## Calculated density of states near the Fermi level, distance to the site's neighbours and maximum atomic spin moment of point defects in crystals that contain sulfur

The table lists the density of states near the Fermi level, distance to the site's neighbours and maximum atomic spin moment of 7 point defects in crystals that contain sulfur, calculated with PBE+D3(BJ) in VASP 6.6.1.

| crystal | crystal structure | defect | DOS within 0.4 eV of the Fermi level (states/eV per atom) | mean distance to neighbours (Å) | max. spin moment of an atom (μB) |
|---|---|---|---|---|---|
| VSeS | P6_3mc | Cl-doped, cell of 24 atoms | 0.61 | 2.456 | 0.7 |
| VMoTe2S2 | P-6m2 | Al-doped, cell of 24 atoms | 0.59 | 2.434 | 0.9 |
| NbVS4 | P-6m2 | Ti-doped, cell of 24 atoms | 0.56 | 2.418 | 0.9 |
| VWTe2S2 | P3m1 | 25% Br | 0.54 | 2.705 | 0.6 |
| TaWS4 | P-6m2 | V-doped, cell of 24 atoms | 0.32 | 2.382 | 0.8 |
| VW2MoS8 | P3m1 | 12.5% Sb | 0.28 | 2.896 | 0.7 |
| VMoS4 | P-3m1 | 25% Al | 0.28 | 2.357 | 0.8 |

For the 3 crystals that contain tungsten, the mean density of states near the Fermi level is 0.38 states/eV per atom, against 0.51 states/eV per atom for the rest. Within this table, the maximum atomic spin moment cannot be read from the density of states near the Fermi level.